## Results for films with (100) faces: mean nearest-neighbour distance and surface energy

Calculations with rigid-ion Morse in LAMMPS provide the mean nearest-neighbour distance and surface energy of 13 films with (100) faces, which are set out in the table below.

| crystal | crystal structure | film | mean nearest-neighbour distance (Å) | surface energy (J/m²) |
|---|---|---|---|---|
| TiSiO4(100) | Pmn2_1 | 4.2 Å | 1.691 | 2.35 |
| SnSiO4(100) | P-42_1m | 8.9 Å | 1.729 | 1.50 |
| GeO2(100) | Pbcn | 4.3 Å | 1.742 | 2.71 |
| Li2GeO3(100) | Cmc2_1 | 9.7 Å | 1.779 | 0.73 |
| GeSnO4(100) | Cmmm | 9.7 Å | 1.886 | 2.15 |
| MgZnO2(100) | Cmmm | 3.9 Å | 1.905 | 3.01 |
| TiSnO4(100) | I-4m2 | 7.7 Å | 1.905 | 1.67 |
| ZnSnO3(100) | C2/m | 18.9 Å | 1.962 | 1.03 |
| ZrTiO4(100) | C2/m | 5.1 Å | 1.964 | 1.63 |
| MgZn3O4(100) | Imm2 | 8.6 Å | 1.986 | 1.15 |
| MgZn4O5(100) | C2/m | 13.0 Å | 2.000 | 2.73 |
| GdScO3(100) | Pnma | 8.7 Å | 2.115 | 1.44 |
| Ba2ZrO4(100) | I4/mmm | 10.4 Å | 2.264 | 1.20 |

The highest surface energy in the table is found for MgZnO2(100), namely 3.01 J/m², and the lowest for Li2GeO3(100), namely 0.73 J/m². In this table, the surface energy and the mean nearest-neighbour distance do not appear to be related in any clear way. For the 3 crystals that contain magnesium, the surface energy averages 2.30 J/m², whereas for the remaining crystals it averages 1.64 J/m².